Here I report calculated defect formation energy, maximum shift of a host atom and outward shift of the neighbours for 8 point defects in crystals that contain nitrogen. All values come from PET-MAD-S 1.6 calculations carried out in UPET 0.3.1.

```
crystal	crystal structure	defect	defect formation energy (eV)	max. shift of a host atom (Å)	mean outward shift of neighbours (Å)
HfTiCN	R3m	C vacancy, cell of 27 atoms	2.0	0.120	0.088
TaNb2N3	P-6m2	Ta-on-Nb antisite, cell of 24 atoms	0.0	0.018	-0.016
WN	NiAs type	N vacancy, cell of 35 atoms	0.9	0.039	0.035
HfMoN2	P-6m2	Mo vacancy, cell of 31 atoms	-0.9	0.250	0.123
Hf4CN3	Cmmm	Hf vacancy (next to 2 C and 4 N), cell of 31 atoms	3.5	0.107	0.073
NbN	WC type	N vacancy, cell of 35 atoms	3.5	0.021	0.001
HfTaNb4N6	Amm2	Ta-on-Nb antisite (site 1 of 4), cell of 24 atoms	0.1	0.018	-0.017
NbMo2CN2	P3m1	Mo vacancy (next to 6 N), cell of 23 atoms	0.8	0.104	0.094
```

I find a mean maximum shift of a host atom of 0.040 Å for the 4 crystals that contain niobium, and of 0.129 Å for all others. I observe a tendency for the maximum shift of a host atom to increase along with the outward shift of the neighbours, with some exceptions. An exception is found for the Mo vacancy in NbMo2CN2 and the C vacancy in HfTiCN: the outward shift of the neighbours of the Mo vacancy in NbMo2CN2 is larger (0.094 Å against 0.088 Å), yet its maximum shift of a host atom is smaller (0.104 Å against 0.120 Å).

I consider neutral defects only, with energies taken relative to the pure elements as the reservoirs for exchanged atoms.